## Survey of band gaps across crystals of two elements

The band gaps tabulated here were calculated for 8 crystals of two elements. The calculations used AM05 and were run in ABINIT 10.8.3. The crystal structures were relaxed beforehand with LDA, a different method from the one used for the values here. The mean atomic mass is not a calculated result but follows directly from the chemical formula.

| crystal | band gap (eV) | mean atomic mass (u) |
|---|---|---|
| SiO2 (P4_32_12) | 5.85 | 20 |
| Al2O3 (C2/m) | 4.82 | 20 |
| GeO2 (P3_121) | 3.41 | 35 |
| SiGe (zinc blende) | 0.51 | 50 |
| SiGe (NiAs type) | 0.00 | 50 |
| SiGe (R-3m) | 0.38 | 50 |
| SiGe (wurtzite) | 0.40 | 50 |
| Ta2O5 (Pmm2) | 2.09 | 63 |

The mean atomic mass and the band gap broadly move in opposite directions: entries whose mean atomic mass is higher mostly have a band gap that is smaller. One departure from the trend involves Ta2O5 and SiGe (NiAs type). The mean atomic mass is 63 u for Ta2O5 and 50 u for SiGe (NiAs type), whereas the band gap is 2.09 eV and 0.00 eV respectively, so the band gap of Ta2O5 is larger despite its higher mean atomic mass. The 4 crystals that contain oxygen have a mean band gap of 4.04 eV, against 0.32 eV for the rest.

Band gaps calculated with AM05 are usually smaller than measured ones.